**Electron affinity, ionisation energy and band gap computed for sheets that contain sulfur**

The following table gives calculated values of electron affinity, ionisation energy and band gap for 6 sheets that contain sulfur. All calculations used LAK and were run in VASP 6.6.1. The geometries used here come from an earlier relaxation with LDA.

```
crystal,electron affinity (eV),ionisation energy (eV),band gap (eV)
GeS,4.146,5.0,0.84
GeSeS,5.423,5.9,0.46
ZrSeS,5.085,6.2,1.10
SnSeS,4.897,6.5,1.56
Zr2PtSnS8,5.280,6.7,1.44
ZrHf4S10,5.059,6.7,1.68
```

The largest band gap in the table belongs to ZrHf4S10, with 1.68 eV. The smallest belongs to GeSeS, with 0.46 eV. In general, the higher the ionisation energy, the larger the band gap, although the trend is not strict. Compare GeSeS and GeS: the ionisation energy is 5.9 eV for GeSeS and 5.0 eV for GeS, so GeSeS has the higher ionisation energy. Its band gap, however, is smaller: 0.46 eV against 0.84 eV. The mean band gap is 1.41 eV over the 3 crystals that contain zirconium and 0.95 eV over the rest.